Crystals that contain gold and their calculated Poisson's ratio and Fermi velocity

Listed below are the calculated Poisson's ratio and Fermi velocity of 8 crystals that contain gold. The calculations were done with AM05 in SIESTA.

```
crystal             Poisson's ratio  mean Fermi velocity (×10⁵ m/s)
HfAu (CsCl type)              0.455                           3.985
AuPt3 (Cu3Au type)            0.384                           4.138
Ag3Au (Cu3Au type)            0.363                          11.102
Ni3Au (Cu3Au type)            0.334                           2.126
Fe3Au (Cu3Au type)            0.329                           3.554
YAu (CsCl type)               0.327                           6.167
LuAu (CsCl type)              0.319                           7.196
Co3Au (Cu3Au type)            0.296                           3.255
```

Among the crystals in the table, HfAu has the highest Poisson's ratio (0.455) and Co3Au has the lowest Poisson's ratio (0.296). The Fermi velocity does not follow the Poisson's ratio in any obvious way here.